The 15 films that contain aluminium in the table come with their electron affinity and band gap. These are PBE+D3 results from GPAW 26.7.0. We did not relax the structures again here. They had already been relaxed with PBEsol.

```
crystal           crystal structure    film  electron affinity (eV)  band gap (eV)
AlGa2SbP2(11-20)               P3m1   8.0 Å                    3.97            0.9
AlGaInSb3(010)                   Cm  13.3 Å                    3.74            0.7
AlGaPN(010)                      Cm   7.0 Å                    3.85            1.0
AlGaInP3(11-20)                P3m1   5.9 Å                    4.91            0.6
AlGa2As2P(100)                I-4m2   4.0 Å                    3.72            1.7
AlAs(110)               zinc blende  14.1 Å                    4.51            0.8
SrAl2Si2(11-20)               P-3m1   8.4 Å                    3.21            0.4
AlHO2(010)                     Pnma   7.1 Å                    2.54            4.0
KAlTe2(101)                  I4/mcm   5.3 Å                    2.25            2.3
AlN(10-10)                 wurtzite  13.5 Å                    2.86            2.8
GaAlSb2(11-20)                  R3m   4.3 Å                    3.76            1.2
Al3Cu2AgO6(100)                C2/m  12.9 Å                    5.01            0.4
AlGa2P3(11-20)                 P3m1   7.7 Å                    4.14            1.3
AlP(11-20)                 wurtzite   5.8 Å                    4.37            1.3
Al3Ga2As3P2(010)                 Cm   5.9 Å                    5.03            0.3
```

The band gap ranges from 0.3 eV for Al3Ga2As3P2(010) to 4.0 eV for AlHO2(010). In this table, the band gap tends to drop as the electron affinity rises. The tendency does not hold for AlP(11-20) compared with SrAl2Si2(11-20). AlP(11-20) has the larger electron affinity, 4.37 eV against 3.21 eV. Its band gap of 1.3 eV is still larger than the 0.4 eV of SrAl2Si2(11-20).